We calculated the electron affinity, band gap and ionisation energy of 7 films that contain calcium with HSE06@PBE, using GPAW, and collect the values below. Before these calculations, all structures were relaxed with a different method, PBEsol.

```
crystal,crystal structure,film,electron affinity (eV),band gap (eV),ionisation energy (eV)
BaCaTe2(110),–,"10 Å, Ca at the surface",2.666,2.434,5.1
CaCdF4(11-20),R-3m,5.7 Å,2.470,5.946,8.4
SrCaSi(010),Pnma,9.8 Å,2.340,0.689,3.0
CaMg3Zn2O6(10-10),–,"10 Å, Ca at the surface",2.098,2.120,4.2
CaMgO2(10-10),R-3m,5.5 Å,2.044,3.726,5.8
SrCa3O4(010),C2/m,3.4 Å,1.257,3.576,4.8
SrCa2F6(100),I4/mmm,7.8 Å,0.892,7.636,8.5
```

At the top of the ionisation energy range stands SrCa2F6(100) with 8.5 eV. At the bottom stands SrCaSi(010) with 3.0 eV. The band gap and the ionisation energy tend to move together. Where the band gap is larger, the ionisation energy is mostly higher too. An exception appears between SrCa3O4(010) (band gap 3.576 eV, ionisation energy 4.8 eV) and BaCaTe2(110) (band gap 2.434 eV, ionisation energy 5.1 eV). The band gap is larger for SrCa3O4(010), but its ionisation energy is lower.